**Calculated net spin moment per atom and density of states near the Fermi level of crystals of space group Pm**

For 7 crystals of space group Pm, the table gives net spin moment per atom and density of states near the Fermi level. The values come from PBEsol calculations that I run in SIESTA 5.4.2.

\begin{tabular}{lrr}
\hline
crystal & net moment per atom (μB) & DOS within 0.2 eV of the Fermi level (states/eV per atom) \\
\hline
MnNiB2P2 & 0.3 & 0.378 \\
Co6NiRu & 1.3 & 1.338 \\
Co6NiPd & 1.4 & 1.101 \\
Co2Pd3Pt2Si & 0.6 & 0.951 \\
MnCo2Pd5 & 1.1 & 0.961 \\
FeCo2Pd5 & 1.0 & 0.899 \\
HfTiCr2N2 & 0.2 & 0.657 \\
\hline
\end{tabular}

As a rule, though not a strict one, a crystal with a higher density of states near the Fermi level also has a larger net spin moment per atom. Co6NiRu and Co6NiPd go against this: Co6NiRu has the higher density of states near the Fermi level (1.338 states/eV per atom against 1.101 states/eV per atom), yet its net spin moment per atom is smaller, 1.3 μB against 1.4 μB.